## Crystals of three elements and their density of states near the Fermi level, volume per atom and minimum optical phonon frequency

We ran PBEsol calculations in VASP for 9 crystals of three elements. The table shows the resulting density of states near the Fermi level, volume per atom and minimum optical phonon frequency.

| crystal | DOS within 0.2 eV of the Fermi level (states/eV per atom) | volume per atom (Å³) | min. optical phonon at Γ (cm⁻¹) |
|---|---|---|---|
| SrAlP (P4/nmm) | 0.222 | 26.1 | -46.13 |
| GaTlSb2 (P4/mmm) | 0.494 | 25.8 | -30.24 |
| CeRu2Si2 (I4/mmm) | 1.127 | 16.6 | 118.04 |
| Li2CuBi (Heusler) | 0.336 | 16.4 | 51.34 |
| InPt5P (P4/mmm) | 0.188 | 15.5 | 60.55 |
| Ta2Al5Rh (P4/mmm) | 0.571 | 15.5 | 83.33 |
| LaRh3B (Pm-3m) | 0.725 | 15.1 | 97.40 |
| FeNi2Sb (Heusler) | 1.162 | 13.0 | 136.48 |
| Hf4CN3 (C2/m) | 0.260 | 11.6 | 123.76 |

Compare the volume per atom and minimum optical phonon frequency columns. Mostly, where the volume per atom is larger, the minimum optical phonon frequency is lower. Compare CeRu2Si2 (volume per atom 16.6 Å³, minimum optical phonon frequency 118.04 cm⁻¹) with InPt5P (volume per atom 15.5 Å³, minimum optical phonon frequency 60.55 cm⁻¹). CeRu2Si2 has the larger volume per atom, yet the higher minimum optical phonon frequency.

Check the table for negative frequencies. Each one is an imaginary frequency. When you find one, the structure is not stable in this form.